Table of density of states near the Fermi level and maximum zone-centre phonon frequency without LO shift for crystals of two elements

The table below holds density of states near the Fermi level and maximum zone-centre phonon frequency without LO shift for 8 crystals of two elements. All values were calculated with AM05 using SIESTA 5.4.2.

```
crystal	structure	DOS within 0.2 eV of the Fermi level (states/eV per atom)	max. phonon at Γ, no LO shift (cm⁻¹)
CaCd2	I4/mmm	0.4	171.73
Ag5Sn	R32	0.3	179.52
GePb	zinc blende	0.2	179.84
Cu3Au	Cu3Au type	0.3	257.85
VW3	Cmmm	0.5	278.41
AlGa4	P4/nbm	0.4	284.86
Fe3Ni	Cu3Au type	1.5	315.79
ScNi2	cubic Laves	0.7	378.42
```

Range of maximum zone-centre phonon frequency without LO shift: from 171.73 cm⁻¹ for CaCd2 to 378.42 cm⁻¹ for ScNi2. In most rows a higher maximum zone-centre phonon frequency without LO shift goes with a higher density of states near the Fermi level. Exception: GePb has the higher maximum zone-centre phonon frequency without LO shift (179.84 cm⁻¹ vs 171.73 cm⁻¹ for CaCd2), but its density of states near the Fermi level is lower (0.2 states/eV per atom vs 0.4 states/eV per atom).